**Lattice parameter a, shear modulus and Poisson's ratio of crystals with the Heusler structure that contain molybdenum**

We ran PET-OMat-S calculations in UPET for 13 crystals with the Heusler structure that contain molybdenum and report their lattice parameter a, shear modulus and Poisson's ratio in the following table.

| crystal | a (Å) | shear modulus (GPa) | Poisson's ratio |
|---|---|---|---|
| Ti2RuMo | 6.2400 | 57 | 0.361 |
| Hf2TiMo | 6.7214 | 22 | 0.413 |
| AlCo2Mo | 5.8850 | 44 | 0.386 |
| NbWMo2 | 6.4029 | 103 | 0.316 |
| TiMn2Mo | 5.9468 | 100 | 0.301 |
| V2WMo | 6.1550 | 51 | 0.395 |
| Ti2AlMo | 6.3526 | 47 | 0.357 |
| Mn2MoSi | 5.7805 | 104 | 0.325 |
| AlNi2Mo | 5.9049 | 29 | 0.428 |
| AlRu2Mo | 6.1090 | 73 | 0.361 |
| TiCo2Mo | 5.9959 | 39 | 0.396 |
| NbRuMo2 | 6.3379 | 82 | 0.336 |
| Ti2PtMo | 6.2887 | 82 | 0.310 |

As a rule, the shear modulus tends to be lower where the Poisson's ratio is higher. Compare Mn2MoSi and TiMn2Mo: Mn2MoSi has a higher Poisson's ratio, 0.325 against 0.301, and still its shear modulus of 104 GPa is higher than the 100 GPa of TiMn2Mo. Mn2MoSi has the highest shear modulus in the table, 104 GPa, and Hf2TiMo the lowest, 22 GPa.